### A look at mean nearest-neighbour distance and effective electron mass in crystals that contain bromine

Calculations with r2SCAN+D3(BJ) in VASP 6.6.1 give the mean nearest-neighbour distance and effective electron mass of 11 crystals that contain bromine, collected in the table below.

| crystal | mean nearest-neighbour distance (Å) | electron mass (mₑ) |
|---|---|---|
| CsPbBr3 (cubic perovskite) | 3.19 | 0.22 |
| LiAg3Br4 (Pm-3m) | 2.85 | 0.23 |
| K2SrH2Br2 (P4/mmm) | 2.82 | 0.75 |
| TeBr (C2/m) | 2.74 | 0.31 |
| K2CaH2Br2 (P4/mmm) | 2.69 | 0.82 |
| SnPbBr6 (P312) | 2.68 | 0.79 |
| SbSBr (Pnma) | 2.63 | 0.42 |
| TeBr4 (I4_1/amd) | 2.63 | 1.09 |
| GaCuBr4 (P2/m) | 2.55 | 1.02 |
| TiBr2Cl2 (C2) | 2.33 | 4.42 |
| SBr (Aea2) | 2.10 | 3.27 |

As a rule, the effective electron mass falls as the mean nearest-neighbour distance rises in this table. K2CaH2Br2 and SbSBr go against this tendency. K2CaH2Br2 has the larger mean nearest-neighbour distance (2.69 Å against 2.63 Å), yet its effective electron mass is larger than that of SbSBr: 0.82 mₑ compared with 0.42 mₑ. Looking at effective electron mass alone, TiBr2Cl2 leads with 4.42 mₑ, and CsPbBr3 trails with 0.22 mₑ.